For 10 point defects in crystals that contain carbon, the maximum shift of a host atom and outward shift of the neighbours were calculated with PET-OMat-S using UPET, and the results are collected in the following table.

\begin{tabular}{lrrrr}
\hline
crystal & crystal structure & defect & max. shift of a host atom (Å) & mean outward shift of neighbours (Å) \\
\hline
Hf2Ti2CN3 & R3m & Hf-on-Ti antisite (next to 6 N), cell of 32 atoms & 0.0 & 0.03 \\
Si4GeSn2C5 & P3m1 & Si vacancy (site 1 of 4), cell of 35 atoms & 0.4 & 0.10 \\
Ge3C & P3m1 & C vacancy, cell of 35 atoms & 1.6 & -0.25 \\
ZrHfCN & R3m & N-on-C antisite, cell of 28 atoms & 0.0 & 0.01 \\
ZrTaC2 & P4/mmm & C vacancy (next to 2 Ta and 4 Zr), cell of 31 atoms & 0.1 & 0.08 \\
Si7SnC8 & Cm & Si vacancy (site 1 of 7), cell of 31 atoms & 0.3 & 0.15 \\
Zr3CN & R3c & C vacancy, cell of 29 atoms & 0.1 & 0.05 \\
SiC & P6\_3mc & Si vacancy (site 2 of 2), cell of 31 atoms & 0.2 & 0.22 \\
Zr2CN & P4/mmm & N vacancy, cell of 31 atoms & 0.1 & 0.08 \\
Si7Sn2C & Cm & Sn vacancy (site 2 of 2), cell of 29 atoms & 1.3 & -0.65 \\
\hline
\end{tabular}

Grouping the table shows a difference in maximum shift of a host atom: a mean of 0.1 Å for the 4 crystals that contain nitrogen, and 0.7 Å for the rest. For the crystals listed, the outward shift of the neighbours and the maximum shift of a host atom appear to vary independently of each other.